We look at the band gaps of 8 crystals of space group C2/c that contain oxygen. The numbers are calculated, not measured. The method is PBE, and the program is CP2K. The crystal structures were relaxed beforehand with PBEsol. The mean atomic mass follows from the formula, not from the calculations.

```
crystal    band gap (eV)  mean atomic mass (u)
Cu2PtO2              0.0                  70.8
RbSbO2               2.2                  59.8
NbAlO4               2.6                  30.6
LiVO3                3.1                  21.2
MgH2SeO5             3.7                  20.6
SrAl4O7              3.9                  25.6
NaAlSi2O6            5.4                  20.2
LiAlSi2O6            5.6                  18.6
```

The band gap is largest for LiAlSi2O6 (5.6 eV). It is smallest for Cu2PtO2 (0.0 eV). A larger band gap usually means a lower mean atomic mass in this table. The link is a tendency, not an exact one.

Compare SrAl4O7 with LiVO3. The band gap of SrAl4O7 is larger, 3.9 eV against 3.1 eV. But the mean atomic mass of SrAl4O7 is higher, 25.6 u against 21.2 u. Among the crystals that contain aluminium, 4 in all, the mean band gap is 4.4 eV. Among the remaining ones it is 2.2 eV.